### Computed band gap and electron affinity of some films that contain selenium

Here we compare 12 films that contain selenium by their band gap and electron affinity. The values are not measured but calculated, with HSE06 in VASP. Before these calculations, the structures were relaxed with LDA.

| crystal | crystal structure | film | band gap (eV) | electron affinity (eV) |
|---|---|---|---|---|
| Zn5Se2S3(11-20) | R3m | 7.6 Å | 3.6 | 2.960 |
| ZnSe(110) | zinc blende | 7.9 Å | 3.1 | 3.123 |
| BiSeI(010) | Pnma | 4.2 Å | 2.6 | 3.954 |
| Pb5SeS4(100) | I4/mmm | 4.2 Å | 2.3 | 2.856 |
| GaCuSe2(110) | I-42d | 7.8 Å | 2.2 | 3.568 |
| CdHgSeS(11-20) | P3m1 | 8.4 Å | 2.2 | 4.067 |
| InTlSe2(101) | I4/mcm | 7.6 Å | 1.8 | 3.364 |
| Bi2Se3(100) | Pnma | 17.5 Å | 1.5 | 4.141 |
| ScIn3Te2Se2(100) | – | 8 Å, Se at the surface | 1.2 | 4.508 |
| TlSe(101) | I4/mcm | 10.3 Å | 1.1 | 4.192 |
| Sc2GeTe2Se2(100) | Imm2 | 8.3 Å | 0.9 | 3.681 |
| Ge2SnTe2Se(11-20) | P3m1 | 6.2 Å | 0.6 | 4.140 |

There is a tendency for electron affinity and band gap to run in opposite directions: a larger electron affinity generally comes with a smaller band gap. Not every pair fits, however. For BiSeI(010) and InTlSe2(101) the electron affinity is 3.954 eV and 3.364 eV, and the band gap is 2.6 eV and 1.8 eV, so the larger electron affinity here goes with the larger band gap. Dividing the table into the 3 crystals that contain tellurium and those that do not gives mean band gap values of 0.9 eV and 2.3 eV respectively.